**Computed band gap and mean nearest-neighbour distance for crystals that contain oxygen**

For 9 crystals that contain oxygen, the table gives the band gap and mean nearest-neighbour distance as r2SCAN calculations in the unnamed plane-wave code yield them.

| crystal | band gap (eV) | mean nearest-neighbour distance (Å) |
|---|---|---|
| Zr4In2BO (P-3m1) | 0.0 | 2.523 |
| NaInW2O8 (P2) | 3.5 | 1.893 |
| CdGeO3 (R-3) | 2.3 | 1.948 |
| ZrHfSi2O8 (I-4) | 4.8 | 1.731 |
| SrSnO3 (P6_3mc) | 3.0 | 2.151 |
| SiO2 (P3_121) | 6.6 | 1.612 |
| WMoO4 (Pc) | 0.0 | 1.975 |
| NiO (rock salt) | 0.8 | 2.094 |
| GaInAu2O4 (C2/m) | 0.2 | 2.039 |

Of all entries, Zr4In2BO shows the largest mean nearest-neighbour distance (2.523 Å), while SiO2 shows the smallest (1.612 Å). The table shows a tendency for the band gap to decrease as the mean nearest-neighbour distance increases. One exception involves SrSnO3 and WMoO4. Although SrSnO3 has the larger mean nearest-neighbour distance, with 2.151 Å against 1.975 Å, its band gap of 3.0 eV is larger than that of WMoO4, 0.0 eV.